**Computed values for films that contain copper: work function, surface energy, density of states near the Fermi level and mean nearest-neighbour distance**

For 13 films that contain copper I ran PBE calculations in the unnamed code. The table shows the resulting work function, surface energy, density of states near the Fermi level and mean nearest-neighbour distance.

| crystal | crystal structure | film | work function (eV) | surface energy (J/m²) | DOS within 0.2 eV of the Fermi level (states/eV per atom) | mean nearest-neighbour distance (Å) |
|---|---|---|---|---|---|---|
| Al2Ni3Cu3(11-20) | R-3m | 8.1 Å | 4.820 | 1.63 | 0.60 | 2.4418 |
| Al2CuIr(110) | Cmme | 8.7 Å | 4.715 | 1.58 | 0.39 | 2.5286 |
| Al5Cu3Rh2(010) | Cm | 8.2 Å | 4.578 | 1.50 | 0.40 | 2.4847 |
| CuAuSn2(010) | Imm2 | 5.3 Å | 4.340 | 0.86 | 0.64 | 2.6812 |
| Cu3Sb(100) | Pmmn | 8.6 Å | 4.329 | 0.73 | 0.26 | 2.5909 |
| AlNiCu(010) | Cm | 8.2 Å | 4.257 | 1.67 | 0.57 | 2.4264 |
| Al4NiCu2(11-20) | R3m | 6.9 Å | 4.179 | 1.17 | 0.52 | 2.5278 |
| TiCu(001) | P4/nmm | 11.8 Å | 4.140 | 2.52 | 1.15 | 2.5934 |
| Hf2CuPt(110) | P4/mmm | 7.0 Å | 3.999 | 1.64 | 1.10 | 2.7856 |
| CuSn4(010) | Ccce | 12.1 Å | 3.943 | 0.32 | 0.44 | 2.7698 |
| NaCu4Sb2(11-20) | R-3m | 6.4 Å | 3.904 | 0.60 | 0.36 | 2.5873 |
| Sr2Cu6P5(101) | I4/mmm | 4.1 Å | 3.582 | 0.76 | 0.27 | 2.3857 |
| BaSrCuO3(100) | Pmmn | 3.7 Å | 1.322 | 0.65 | 0.35 | 2.1195 |

The density of states near the Fermi level ranges from 0.26 states/eV per atom for Cu3Sb(100) up to 1.15 states/eV per atom for TiCu(001). Crystals with a higher surface energy mostly have a higher density of states near the Fermi level as well, though not in every case. I'd point to Sr2Cu6P5(101) and CuSn4(010) as one exception. The surface energy is 0.76 J/m² for Sr2Cu6P5(101) and 0.32 J/m² for CuSn4(010), while the density of states near the Fermi level is 0.27 states/eV per atom for Sr2Cu6P5(101) and 0.44 states/eV per atom for CuSn4(010), so the density of states near the Fermi level of Sr2Cu6P5(101) is lower despite its higher surface energy. Another exception is Al2CuIr(110): its surface energy is higher than that of CuAuSn2(010) (1.58 J/m² against 0.86 J/m²), yet its density of states near the Fermi level is lower (0.39 states/eV per atom against 0.64 states/eV per atom).